Calculated mean nearest-neighbour distance and density of crystals of three elements

The table below lists the mean nearest-neighbour distance and density of 9 crystals of three elements, calculated with PBE in CP2K. The mean atomic mass is not a calculated result. It follows directly from the formula.

```
crystal,mean nearest-neighbour distance (Å),mean atomic mass (u),density (g/cm³)
TiNbCo2 (P4/mmm),2.5562,65,7.898
TiPt3Si4 (Pm),2.4652,93,9.974
Al2Cu3Ag3 (R-3m),2.6236,71,7.848
MgGeP2 (I-42d),2.4131,40,2.889
YAlO3 (P3m1),1.9674,33,4.365
Pb3SeS2 (P3m1),2.8194,127,5.769
Ti2SiPb (P-6m2),2.6498,83,6.832
YSc2F9 (P-3m1),2.0433,29,2.672
Zn7Se2S5 (R3m),2.3795,55,4.333
```

Among these crystals, YAlO3 has the smallest mean nearest-neighbour distance (1.9674 Å) and Pb3SeS2 the largest (2.8194 Å). Compare the mean atomic mass and mean nearest-neighbour distance columns: a higher mean atomic mass tends to go with a larger mean nearest-neighbour distance. One pair that goes against it is TiPt3Si4 (mean atomic mass 93 u, mean nearest-neighbour distance 2.4652 Å) and Al2Cu3Ag3 (mean atomic mass 71 u, mean nearest-neighbour distance 2.6236 Å). TiPt3Si4 has the higher mean atomic mass, yet its mean nearest-neighbour distance is smaller. As a rule, PBE gives slightly larger volumes than measured, and so slightly lower densities.